This table holds calculated values of the density of states near the Fermi level and work function for 15 films with (110) faces, obtained with r2SCAN in GPAW 26.7.0. The calculations start from crystal structures relaxed with PBEsol.

```
crystal        crystal structure                     film  DOS within 0.2 eV of the Fermi level (states/eV per atom)  work function (eV)
Ca(110)                      fcc                   17.4 Å                                                      1.210               2.874
Li2GaPd(110)               F-43m                   12.8 Å                                                      0.410               3.752
ScVAl2(110)                 Pmmm                    9.1 Å                                                      1.049               3.893
TaC(110)                       –   8 Å, Ta at the surface                                                      0.267               4.172
TiCo(110)                      –   8 Å, Ti at the surface                                                      0.779               4.197
WSi2(110)                 I4/mmm                   11.4 Å                                                      0.395               4.263
Al5Cu2(110)                    –  10 Å, Cu at the surface                                                      0.305               4.272
Ti2HgSn(110)                Pmmm                    4.8 Å                                                      1.094               4.336
Al2CuAg(110)                P4mm                    9.9 Å                                                      0.411               4.425
TiTaAl2(110)                Pmmm                    9.3 Å                                                      0.798               4.562
HfOs(110)              CsCl type                   11.4 Å                                                      0.550               4.609
Ta(110)                      bcc                   20.9 Å                                                      1.240               4.854
Al2GaCo3(110)             P4/mmm                    8.0 Å                                                      0.636               4.936
Au7Pt2(110)                    –  13 Å, Pt at the surface                                                      0.534               5.094
Au(110)                      bcc                    4.6 Å                                                      0.296               5.370
```

The work function is largest for Au(110), at 5.370 eV, and smallest for Ca(110), at 2.874 eV. In this table, the work function does not follow the density of states near the Fermi level in any clear way.